### Computed density of states near the Fermi level and substitution energy of selected point defects in crystals that contain silicon

The density of states near the Fermi level and substitution energy of 11 point defects in crystals that contain silicon are given in the table below. None of these values is measured: each was calculated with PBE in VASP.

```
crystal     crystal structure                      defect  DOS within 0.4 eV of the Fermi level (states/eV per atom)  substitution energy (eV)
CoSi2                fluorite  Zn-doped, cell of 24 atoms                                                        0.3                       2.4
ZrSi2                    Cmcm  Mo-doped, cell of 30 atoms                                                        0.3                       2.0
NiPtIr2Si4                 Pm  Sb-doped, cell of 32 atoms                                                        0.3                       1.6
Si2GeSnC2                P3m1  Sb-doped, cell of 54 atoms                                                        0.1                       1.5
NbReSi                  P-62m  As-doped, cell of 27 atoms                                                        0.5                       1.2
Si7C                    P-43m  Li-doped, cell of 32 atoms                                                        0.2                       0.7
HfTiSi2                P2_1/m  Nb-doped, cell of 32 atoms                                                        0.4                       0.3
Pt2Si3               P6_3/mmc  Fe-doped, cell of 30 atoms                                                        0.3                       0.3
Ta2Si3C5                  R3m  As-doped, cell of 30 atoms                                                        0.2                       0.2
Ni5Pt3Si8                  Pm  Mn-doped, cell of 32 atoms                                                        0.3                       0.1
NiSi2                fluorite  Co-doped, cell of 24 atoms                                                        0.3                      -0.6
```

The substitution energy is highest for Zn-doped CoSi2, at 2.4 eV, and lowest for Co-doped NiSi2, at -0.6 eV. Knowing the density of states near the Fermi level of a crystal in this table does not say much about its substitution energy.

Each defect is neutral, and its energy is calculated for atoms exchanged with the pure elements.